For 10 crystals of space group Pm-3m, the volume per atom and density were calculated with PBE using VASP 6.6.1, and the results are given below. The mean atomic mass in the table is not a calculated result but follows directly from the formula.

\begin{tabular}{lrrr}
\hline
crystal & volume per atom (Å³) & mean atomic mass (u) & density (g/cm³) \\
\hline
MgPt3N & 14.80 & 125 & 14.0 \\
VPt3Si & 18.29 & 133 & 12.1 \\
KRe3W & 23.03 & 156 & 11.3 \\
Hf2B3 & 14.69 & 78 & 8.8 \\
B3As5 & 14.76 & 51 & 5.7 \\
InTe4 & 40.34 & 125 & 5.1 \\
CsCu4 & 32.40 & 77 & 4.0 \\
MgSe & 24.74 & 52 & 3.5 \\
Mg3H2 & 16.28 & 15 & 1.5 \\
AlH4 & 7.80 & 6 & 1.3 \\
\hline
\end{tabular}

- The highest density belongs to MgPt3N, at 14.0 g/cm³, while AlH4 has the lowest, at 1.3 g/cm³.
- The mean atomic mass and the density tend to rise together: a higher mean atomic mass usually goes with a higher density.
- KRe3W goes against this tendency: its mean atomic mass is higher than that of MgPt3N (156 u against 125 u), yet its density is lower (11.3 g/cm³ against 14.0 g/cm³).
- Density is the mean atomic mass divided by the volume per atom. For KRe3W the volume per atom is 23.03 Å³, against 14.80 Å³ for MgPt3N, and this outweighs the heavier atoms of KRe3W, which is therefore the less dense crystal.